## Calculated density of states near the Fermi level and work function for films with (101) faces

For 14 films with (101) faces, the density of states near the Fermi level and work function were calculated with LDA, using VASP 6.6.1, and are collected in the following table. All structures used here had first been relaxed with PBEsol.

| crystal | crystal structure | film | DOS within 0.2 eV of the Fermi level (states/eV per atom) | work function (eV) |
|---|---|---|---|---|
| WSi2(101) | I4/mmm | 14.8 Å | 0.37 | 5.23 |
| CoPtSi4(101) | P4/mmm | 12.8 Å | 0.27 | 5.03 |
| CaCo2As2(101) | I4/mmm | 3.7 Å | 0.79 | 4.74 |
| CoSn2(101) | I4/mcm | 4.1 Å | 1.02 | 4.66 |
| SrNi2As2(101) | – | 8 Å, As at the surface | 0.60 | 4.63 |
| SrNi2SbAs(101) | – | 8 Å, Sb at the surface | 0.76 | 4.63 |
| MnSn2(101) | I4/mcm | 4.1 Å | 0.66 | 4.51 |
| TiSb2(101) | – | 11 Å, Sb at the surface | 0.64 | 4.46 |
| HfWO4(101) | P4/mmm | 11.5 Å | 0.57 | 4.14 |
| Th4CuAg(101) | – | 9 Å, Ag at the surface | 1.34 | 3.67 |
| Th4CuAu(101) | – | 9 Å, Au at the surface | 1.31 | 3.63 |
| Th4ZnCu(101) | – | 9 Å, Zn at the surface | 1.35 | 3.61 |
| Zr2Si(101) | I4/mcm | 10.3 Å | 0.81 | 3.58 |
| Th2Cu(101) | – | 9 Å, Cu at the surface | 1.37 | 3.46 |

The work function and the density of states near the Fermi level broadly run in opposite directions: the crystals with a larger work function mostly have a lower density of states near the Fermi level. Against this tendency, CaCo2As2(101) has a larger work function than HfWO4(101) (4.74 eV against 4.14 eV) and still a higher density of states near the Fermi level (0.79 states/eV per atom against 0.57 states/eV per atom).

The density of states near the Fermi level is highest for Th2Cu(101) (1.37 states/eV per atom) and lowest for CoPtSi4(101) (0.27 states/eV per atom). For Th4ZnCu(101) and Zr2Si(101), the work function is nearly the same, 3.61 eV against 3.58 eV. Their densities of states near the Fermi level, however, are clearly different, 1.35 states/eV per atom against 0.81 states/eV per atom. The 4 crystals that contain copper have a mean density of states near the Fermi level of 1.34 states/eV per atom, and the others one of 0.65 states/eV per atom.